### Crystals of space group I4_1/amd: density of states near the Fermi level and Poisson's ratio

This page collects density of states near the Fermi level and Poisson's ratio for 11 crystals of space group I4_1/amd. All values come from r2SCAN calculations in the unnamed code.

| crystal | DOS within 0.2 eV of the Fermi level (states/eV per atom) | Poisson's ratio |
|---|---|---|
| IrO2 | 0.59 | 0.3307 |
| Si | 0.33 | 0.2944 |
| NbO2 | 0.24 | 0.2838 |
| WB | 0.28 | 0.2452 |
| MoB | 0.31 | 0.2247 |
| ZrTiC2 | 0.13 | 0.2117 |
| HfTiC2 | 0.13 | 0.2005 |
| HfNbC2 | 0.26 | 0.1986 |
| TiNbC2 | 0.28 | 0.1981 |
| MnB | 0.29 | 0.1843 |
| TiB | 0.48 | 0.1442 |

IrO2 shows the highest Poisson's ratio in the table, at 0.3307, while TiB has the lowest, at 0.1442. Across the table, Poisson's ratio and density of states near the Fermi level vary without a clear pattern between them.